Density and volume per atom of crystals of space group Pm-3m that contain copper

The density and volume per atom shown here for 9 crystals of space group Pm-3m that contain copper are calculated values. VASP 6.6.1 was used, with PBE as the method. Unlike the other columns, the mean atomic mass follows directly from the formula.

| crystal | mean atomic mass (u) | density (g/cm³) | volume per atom (Å³) |
|---|---|---|---|
| Sr3CuOs | 103.3 | 4.9 | 35.1 |
| Ta4Cu | 157.5 | 13.3 | 19.7 |
| AlCu6 | 58.3 | 6.2 | 15.6 |
| Cu3OF3 | 37.7 | 5.6 | 11.1 |
| Cu3As3Te | 77.6 | 6.6 | 19.5 |
| Cu2H3 | 26.0 | 5.8 | 7.5 |
| CdCu3Mo | 79.8 | 6.4 | 20.9 |
| Cu3AuH | 77.7 | 11.4 | 11.3 |
| KCu3C | 48.3 | 5.6 | 14.5 |

The largest volume per atom in the table is found for Sr3CuOs (35.1 Å³), the smallest for Cu2H3 (7.5 Å³). In general, the mean atomic mass is higher where the volume per atom is larger. AlCu6 and Cu3AuH go against this. Although the volume per atom of AlCu6 (15.6 Å³) is larger than that of Cu3AuH (11.3 Å³), a lower mean atomic mass is obtained for AlCu6: 58.3 u against 77.7 u. Ta4Cu and Cu3As3Te have nearly the same volume per atom (19.7 Å³ and 19.5 Å³) but clearly different mean atomic mass values (157.5 u and 77.6 u).